**On the minimum direct gaps of crystals of space group I4/mmm**

Calculated values of the minimum direct gaps are given below for 8 crystals of space group I4/mmm. They were obtained with PBE+D3(BJ), using GPAW 26.7.0. The mean atomic mass is included for comparison. It is obtained from the formula rather than from the calculations.

```
crystal	mean atomic mass (u)	minimum direct gap (eV)
Rb2Na2Br2O	56	1.0
Ca2ZnAs2	59	0.8
Cs2Na2Br2O	70	1.0
Mg4AsI5	81	1.4
Ca4PI5	83	2.0
Ca4AsI5	87	1.9
Ca4SbI5	92	1.8
Ca4BiI5	100	1.7
```

The mean atomic mass tends to be higher where the minimum direct gap is larger. An exception is provided by Ca4PI5 and Ca4BiI5. The minimum direct gap is larger for Ca4PI5, at 2.0 eV compared with 1.7 eV, yet the mean atomic mass of Ca4PI5 is lower, at 83 u compared with 100 u. Of all entries, the minimum direct gap of Ca4PI5 is the largest, with 2.0 eV. The minimum direct gap of Ca2ZnAs2 is the smallest, with 0.8 eV. Of the crystals listed, 5 contain iodine. Their mean minimum direct gap is 1.8 eV, against 0.9 eV for the others. In the series Ca4PI5 2.0 eV, Ca4AsI5 1.9 eV, Ca4SbI5 1.8 eV, Ca4BiI5 1.7 eV, in which a single element is replaced by the next one down its group, the minimum direct gap falls at each step.